The defect formation energy and maximum shift of a host atom in the following table are calculated values. They were obtained with PET-OMat-S in UPET for 16 hydrogen interstitials in crystals that contain selenium.

| crystal | crystal structure | defect | defect formation energy (eV) | max. shift of a host atom (Å) |
|---|---|---|---|---|
| MnSe2 | Pa-3 | H interstitial, cell of 25 atoms | 0.790 | 0.07 |
| ZrSeO | P4/nmm | H interstitial, cell of 25 atoms | 1.915 | 0.07 |
| ReSeS | F-43m | H interstitial, cell of 25 atoms | 0.637 | 0.13 |
| SnSeS | I4_1md | H interstitial, cell of 25 atoms | 0.257 | 0.21 |
| PbSe | rock salt | H interstitial, cell of 33 atoms | 1.143 | 0.29 |
| InCuSe2 | P3m1 | H interstitial, cell of 37 atoms | 0.662 | 0.31 |
| Pb2SeS | R-3m | H interstitial, +1.5% biaxial strain in the (0001) plane, cell of 29 atoms | 0.865 | 0.33 |
| CuSe2 | Pnnm | H interstitial, cell of 25 atoms | 0.580 | 0.43 |
| MgZn5Te3Se3 | P3m1 | H interstitial, cell of 37 atoms | 0.933 | 0.53 |
| ZrHfSe2O2 | Pmm2 | H interstitial, cell of 25 atoms | -0.072 | 0.54 |
| NaSbSeS | R3m | H interstitial, cell of 29 atoms | 0.699 | 0.54 |
| BeSe | zinc blende | H interstitial, cell of 55 atoms | 2.182 | 0.63 |
| Cd5HgSeS5 | P31m | H interstitial, cell of 37 atoms | 0.615 | 0.75 |
| ZnBeSe2 | R3m | H interstitial, cell of 29 atoms | 1.693 | 0.75 |
| Cd4Hg2SeS5 | P3m1 | H interstitial, cell of 37 atoms | 0.467 | 0.77 |
| MgZnSeS | P3m1 | H interstitial, cell of 37 atoms | 1.353 | 0.79 |

- The H interstitial in MgZn5Te3Se3 and the H interstitial in ZrHfSe2O2 have nearly the same maximum shift of a host atom (0.53 Å and 0.54 Å), but their defect formation energy differs clearly: 0.933 eV against -0.072 eV.
- The defect formation energy does not follow the maximum shift of a host atom in any clear way here.
- The 3 crystals that contain zinc have a mean maximum shift of a host atom of 0.69 Å, the others one of 0.39 Å.

Each defect is neutral. Atoms added or removed are exchanged with the pure elements, and the energies are given on that basis.